Crystals of two elements and their density, Fermi velocity and volume per atom

The table below lists the density, Fermi velocity and volume per atom of 10 crystals of two elements, calculated with rSCAN in GPAW 26.7.0. The mean atomic mass is not a calculated result. It follows directly from the formula.

| crystal | density (g/cm³) | mean atomic mass (u) | mean Fermi velocity (×10⁵ m/s) | volume per atom (Å³) |
|---|---|---|---|---|
| ZnAl (Fd-3m) | 4.8 | 46 | 13.66 | 15.9 |
| TiGa (P4/mmm) | 6.3 | 59 | 4.63 | 15.4 |
| BiTe (P6_3/mmc) | 6.7 | 168 | 4.68 | 41.5 |
| TiMo (Cmmm) | 7.6 | 72 | 4.68 | 15.8 |
| NbC (WC type) | 7.6 | 52 | 3.73 | 11.5 |
| ZnCu (CsCl type) | 8.6 | 64 | 14.09 | 12.5 |
| VPd3 (Cu3Au type) | 10.5 | 93 | 3.02 | 14.6 |
| HfC2 (P6/mmm) | 11.7 | 68 | 9.37 | 9.6 |
| TiOs (CsCl type) | 13.5 | 119 | 7.69 | 14.6 |
| TaMo (CsCl type) | 13.8 | 138 | 7.71 | 16.6 |

In this table, Fermi velocity and mean atomic mass show no clear relation. ZnCu has the highest Fermi velocity, 14.09 ×10⁵ m/s, and VPd3 the lowest, 3.02 ×10⁵ m/s.